Antimony-doped crystals that contain germanium, calculated distance to the site's neighbours, substitution energy and change in volume per atom

Calculated values of distance to the site's neighbours, substitution energy and change in volume per atom for 10 antimony-doped crystals that contain germanium follow. Method: PET-MAD-S 1.6. Program: UPET.

| crystal | crystal structure | defect | mean distance to neighbours (Å) | substitution energy (eV) | change in volume (%) |
|---|---|---|---|---|---|
| SiGe2Sn | R3m | Sb-doped, cell of 28 atoms | 2.64 | 0.3 | 0.371 |
| Si3Ge2 | C2/m | Sb-doped, cell of 40 atoms | 2.60 | 0.7 | 1.227 |
| RhGe | P2_13 | Sb-doped, cell of 32 atoms | 2.92 | 0.6 | 1.417 |
| Si5Ge9 | R3m | Sb-doped, cell of 42 atoms | 2.62 | 0.8 | 1.424 |
| SiGe | P3m1 | Sb-doped, cell of 32 atoms | 2.57 | 0.7 | 1.560 |
| Ge7SnC4 | Cm | Sb-doped, cell of 36 atoms | 2.28 | 1.1 | 1.788 |
| Si3Ge11 | Cm | Sb-doped, cell of 28 atoms | 2.63 | 0.7 | 2.213 |
| SiGe3Sn2 | P3m1 | Sb-doped, cell of 24 atoms | 2.74 | 0.4 | 2.300 |
| SiGe2 | P3m1 | Sb-doped, cell of 24 atoms | 2.60 | 0.8 | 2.403 |
| SiGe7 | Amm2 | Sb-doped, cell of 32 atoms | 2.64 | 0.7 | 2.543 |

As a rule, the distance to the site's neighbours is smaller where the substitution energy is higher. Sb-doped Si5Ge9 and Sb-doped SiGe run against the tendency. Sb-doped Si5Ge9 has the higher substitution energy, 0.8 eV against 0.7 eV, yet the larger distance to the site's neighbours, 2.62 Å against 2.57 Å. Sb-doped RhGe has the largest distance to the site's neighbours in the table (2.92 Å), Sb-doped Ge7SnC4 the smallest distance to the site's neighbours (2.28 Å). The defects are neutral, and their energies refer to atoms exchanged with the pure elements.